**Films that contain aluminium and their calculated electron affinity and minimum direct gap**

Listed below are the electron affinity and minimum direct gap of 16 films that contain aluminium, as calculated in SIESTA with WC. Structural relaxation had been carried out beforehand with PBE, and the resulting structures were used without further change.

```
crystal             crystal structure                    film  electron affinity (eV)  minimum direct gap (eV)
BaAl2Si2(010)                    Pnma                   4.3 Å                    2.83                     0.49
Al2Ga3P5(11-20)                   R3m                   7.8 Å                    4.13                     1.56
Al2In3As2P3(11-20)                R3m                   8.3 Å                    3.88                     1.49
YSc3Al2In3N9(010)                   –  7 Å, Al at the surface                    3.90                     0.97
YAlO3(11-20)                     R-3c                  10.6 Å                    2.42                     4.01
AlBSbAs(11-20)                    R3m                   7.8 Å                    4.32                     0.48
AlInCu2O4(010)                   C2/m                   4.6 Å                    4.49                     0.46
Ga3AlN4(010)                       Cm                   6.4 Å                    3.87                     2.01
AlInCdO4(11-20)                   R3m                   5.0 Å                    4.77                     0.89
AlGaO3(0001)                      R-3                   8.9 Å                    3.13                     3.49
AlGaInP3(010)                      Cm                   6.0 Å                    4.75                     0.83
Al2Ga2AsP3(010)                    Cm                   7.8 Å                    3.80                     1.81
AlGa2N3(11-20)                   P3m1                   8.0 Å                    3.92                     1.68
AlP(110)                  zinc blende                  13.6 Å                    4.55                     1.32
AlCuH4(100)                      Cmmm                   5.9 Å                    4.13                     0.81
LaAlO3(100)                    I4/mcm                   8.1 Å                    2.32                     3.80
```

As a general tendency, rather than a rule, the crystals with a larger minimum direct gap are those with a smaller electron affinity. The tendency does not hold for Al2Ga3P5(11-20) and BaAl2Si2(010). The minimum direct gap is 1.56 eV for Al2Ga3P5(11-20) and 0.49 eV for BaAl2Si2(010), but the electron affinity of Al2Ga3P5(11-20), 4.13 eV, is larger than the 2.83 eV of BaAl2Si2(010). The electron affinity ranges from 2.32 eV for LaAlO3(100) to 4.77 eV for AlInCdO4(11-20).